The table lists the electron affinity, band gap and ionisation energy of 10 sheets that contain sulfur, calculated with HSE03 in VASP. Relaxation of the crystal structures was done first, with PBE.

\begin{tabular}{lrrr}
\hline
crystal & electron affinity (eV) & band gap (eV) & ionisation energy (eV) \\
\hline
Ga2In6Se5S3 & 4.2 & 2.188 & 6.43 \\
HfSn2S6 & 5.5 & 1.635 & 7.17 \\
ZrSn2S6 & 5.6 & 1.583 & 7.17 \\
CrSBr & 5.3 & 1.561 & 6.87 \\
Hf2SeS3 & 5.0 & 1.510 & 6.49 \\
Sn2SeS & 3.2 & 1.476 & 4.65 \\
HfSeS & 5.0 & 1.226 & 6.25 \\
TiSn2S6 & 5.7 & 1.209 & 6.92 \\
Cr3CoS4Br4 & 5.6 & 1.164 & 6.77 \\
HfSnS4 & 6.2 & 0.983 & 7.15 \\
\hline
\end{tabular}

The electron affinity ranges from 3.2 eV for Sn2SeS to 6.2 eV for HfSnS4. Crystals with a larger electron affinity tend to have a higher ionisation energy, though not in every case. Compared with HfSn2S6, TiSn2S6 has the larger electron affinity (5.7 eV against 5.5 eV) and still the lower ionisation energy (6.92 eV against 7.17 eV). For the 4 crystals that contain selenium, the mean electron affinity comes to 4.3 eV. For the others it comes to 5.7 eV.